Below are 6 crystals of space group Amm2 with their mean nearest-neighbour distance and density, as calculated using UPET 0.3.1 with PET-OMat-S. The mean atomic mass is not a calculated result. It follows directly from the formula.

\begin{tabular}{lrrr}
\hline
crystal & mean nearest-neighbour distance (Å) & density (g/cm³) & mean atomic mass (u) \\
\hline
TiTaAl3Co & 2.6565 & 6.8 & 61.4 \\
Ni2Ru & 2.5308 & 10.2 & 72.8 \\
Co3Cu3W2 & 2.5090 & 12.5 & 91.9 \\
Fe3Co5 & 2.4716 & 8.9 & 57.8 \\
Al2GaIn5P8 & 2.4461 & 4.1 & 59.1 \\
GePN3 & 1.6939 & 4.0 & 29.1 \\
\hline
\end{tabular}

As a general tendency, a larger mean nearest-neighbour distance goes with a higher mean atomic mass in this table. Compare TiTaAl3Co with Co3Cu3W2. The mean nearest-neighbour distance of TiTaAl3Co is larger (2.6565 Å against 2.5090 Å), yet its mean atomic mass (61.4 u) is lower than that of Co3Cu3W2 (91.9 u). Close in mean nearest-neighbour distance (2.5090 Å vs. 2.4716 Å), Co3Cu3W2 and Fe3Co5 still differ clearly in mean atomic mass: 91.9 u against 57.8 u.